### Calculated density and mean nearest-neighbour distance for crystals of space group P4/mmm

This table collects 9 crystals of space group P4/mmm. Their density and mean nearest-neighbour distance were calculated with UPET 0.3.1 at the PET-OMat-S level. Mean atomic masses are taken from the formulas and are not part of the calculated output.

```
crystal	density (g/cm³)	mean nearest-neighbour distance (Å)	mean atomic mass (u)
Mg2CdPCl3	3.2	2.6175	42.62
PtRu7	12.9	2.6564	112.82
CaCdO2	5.5	2.3960	46.12
InSnTe2	6.3	3.1761	122.18
KHf2BiO6	8.3	2.2191	70.11
ZrGa5Co	7.2	2.5781	71.25
MnCuPb2O4	8.1	2.0843	74.61
Al3GaNi4	6.6	2.4995	48.18
Ca2ScTaO6	5.1	2.1212	40.21
```

On the whole, density and mean atomic mass rise together here: a higher density usually comes with a higher mean atomic mass. One exception is KHf2BiO6. Its density is higher than that of InSnTe2 (8.3 g/cm³ against 6.3 g/cm³), yet its mean atomic mass is lower (70.11 u against 122.18 u). For InSnTe2, the volume per atom is 32.11 Å³, compared with 13.98 Å³ for KHf2BiO6. This extra room more than makes up for the heavier atoms, so InSnTe2 ends up the less dense crystal. The density spans from 3.2 g/cm³ for Mg2CdPCl3 up to 12.9 g/cm³ for PtRu7.